Calculations with PBE+U in VASP give the volume per atom, formation energy and maximum atomic spin moment of the 11 crystals that contain lithium listed here.

| crystal | structure | volume per atom (Å³) | formation energy (eV/atom) | max. spin moment of an atom (μB) |
|---|---|---|---|---|
| Li3Fe4CoO8 | P-1 | 9.5 | -1.809 | 4.27 |
| LiMn11O17 | R3m | 13.5 | -1.931 | 4.54 |
| Na3Li5CrO6 | P6_3cm | 12.1 | -1.951 | 1.99 |
| LiCr3Fe2O8 | R3m | 10.7 | -2.153 | 4.28 |
| LiMnCu2F7 | P-1 | 12.8 | -2.315 | 4.65 |
| Li4ScMn3O8 | C2/m | 9.7 | -2.428 | 3.84 |
| LiTaNiO4 | C2 | 11.4 | -2.509 | 1.82 |
| Ca2LiV3O9 | C2 | 11.0 | -2.707 | 1.00 |
| Li4Ti3Cr5O16 | Cm | 10.3 | -2.708 | 2.97 |
| Li3Cr2TlF12 | P-3 | 12.1 | -2.901 | 2.91 |
| Li2VMnF7 | Imma | 13.1 | -3.060 | 4.67 |

No consistent pattern links the volume per atom to the formation energy in these data. On average, the formation energy is -2.275 eV/atom for the 8 crystals that contain oxygen and -2.759 eV/atom for the rest. Among these crystals, the formation energy is highest for Li3Fe4CoO8 and lowest for Li2VMnF7, at -1.809 eV/atom and -3.060 eV/atom respectively.